What follows is a table of 11 crystals of space group Amm2 with their volume per atom, formation energy and density. None of the values is measured. All were calculated at the PET-OMat-S level using UPET 0.3.1.

| crystal | volume per atom (Å³) | formation energy (eV/atom) | density (g/cm³) |
|---|---|---|---|
| TiAl4W | 15.535 | −0.2129 | 6.051 |
| Cu5RhMo2 | 13.226 | 0.2537 | 9.613 |
| TiWSi4 | 14.173 | −0.2530 | 6.718 |
| MgSb2 | 27.174 | −0.0141 | 5.455 |
| HfWSi4 | 15.211 | −0.2162 | 8.636 |
| CuAg3Au2Sn2 | 18.740 | −0.0199 | 11.281 |
| Al2GaIn5P8 | 24.166 | −0.3422 | 4.061 |
| Hf3CoNi2P3 | 13.947 | −1.0125 | 10.645 |
| La2NiPdSi4 | 19.144 | −0.6924 | 6.020 |
| ZrTaNbN3 | 11.210 | −1.3193 | 10.050 |
| Ni2Pt4Si3 | 13.615 | −0.6294 | 13.307 |

The density and the volume per atom tend to run against each other. Where the density is higher, the volume per atom is mostly smaller. CuAg3Au2Sn2 does not fit this tendency: its density is higher than that of Cu5RhMo2 (11.281 g/cm³ against 9.613 g/cm³), yet its volume per atom is larger (18.740 Å³ against 13.226 Å³). That CuAg3Au2Sn2 is denser than Cu5RhMo2 despite its larger volume per atom follows from its heavier atoms. The mean atomic mass is 127 u for CuAg3Au2Sn2 and 77 u for Cu5RhMo2, and since density is mean atomic mass divided by volume per atom, this accounts for the difference. Of all the crystals listed, Ni2Pt4Si3 has the highest density (13.307 g/cm³) and Al2GaIn5P8 the lowest (4.061 g/cm³).